# Table of Poisson's ratio, minimum direct gap, maximum zone-centre phonon frequency without LO shift and formation energy for crystals of space group Fm-3m

Table below has 7 crystals of space group Fm-3m. Columns: Poisson's ratio, minimum direct gap, maximum zone-centre phonon frequency without LO shift and formation energy. All values calculated with LDA in SIESTA.

| crystal | Poisson's ratio | minimum direct gap (eV) | max. phonon at Γ, no LO shift (cm⁻¹) | formation energy (eV/atom) |
|---|---|---|---|---|
| Sr2VAlO6 | 0.229 | 1.4 | 833.7 | -3.3829 |
| TiSnBr6 | 0.374 | 1.3 | 223.4 | -1.2358 |
| TiSnCl6 | 0.375 | 1.5 | 354.4 | -1.5080 |
| Cs2CdPbI6 | 0.333 | 1.5 | 143.5 | -1.4017 |
| KBa2BrO6 | 0.282 | 1.4 | 679.5 | -1.8516 |
| Ba2LiBrO6 | 0.258 | 0.2 | 597.6 | -1.9312 |
| TiSnF6 | 0.392 | 2.7 | 641.0 | -3.2257 |

Largest value of Poisson's ratio is for TiSnF6 (0.392). Smallest is for Sr2VAlO6 (0.229). Where the minimum direct gap is larger, the Poisson's ratio is mostly higher as well. One case that does not fit: Sr2VAlO6 against TiSnBr6. The minimum direct gap of Sr2VAlO6 is larger (1.4 eV against 1.3 eV). Its Poisson's ratio is lower (0.229 against 0.374).